The table lists the calculated density and volume per atom of 11 crystals that contain tin, obtained with MACE-MPA-0+D3(BJ) in MACE. Mean atomic masses are obtained from the formulas alone and are not results of the calculations.

| crystal | structure | density (g/cm³) | volume per atom (Å³) | mean atomic mass (u) |
|---|---|---|---|---|
| SnSiO4 | Pmmm | 5.7 | 10.3 | 35.13 |
| Mg2SiSnN4 | C2 | 4.3 | 12.3 | 31.43 |
| GeSnF8 | C2/m | 4.1 | 13.8 | 34.33 |
| Sr2ZrSnO6 | P4mm | 5.7 | 14.1 | 48.12 |
| Sr2SnO4 | I4/mmm | 5.7 | 15.0 | 51.14 |
| SnO2 | P3_221 | 5.3 | 15.8 | 50.24 |
| MgSnO2 | Imma | 4.5 | 16.2 | 43.75 |
| ZrSnSeS3 | P3m1 | 4.6 | 23.0 | 64.18 |
| Sn3Se2S4 | P-3m1 | 5.0 | 23.6 | 71.37 |
| Sn2Se3S | P-3m1 | 5.6 | 25.0 | 84.40 |
| TiSnO4 | P6_3mc | 2.3 | 27.2 | 38.43 |

As a tendency, a higher mean atomic mass is found together with a larger volume per atom. Against this tendency, TiSnO4 has a larger volume per atom than Sr2SnO4 (27.2 Å³ and 15.0 Å³) and still a lower mean atomic mass (38.43 u and 51.14 u).

The 3 crystals that contain sulfur have a mean volume per atom of 23.9 Å³, the others one of 15.6 Å³. The volume per atom is largest for TiSnO4 (27.2 Å³) and smallest for SnSiO4 (10.3 Å³).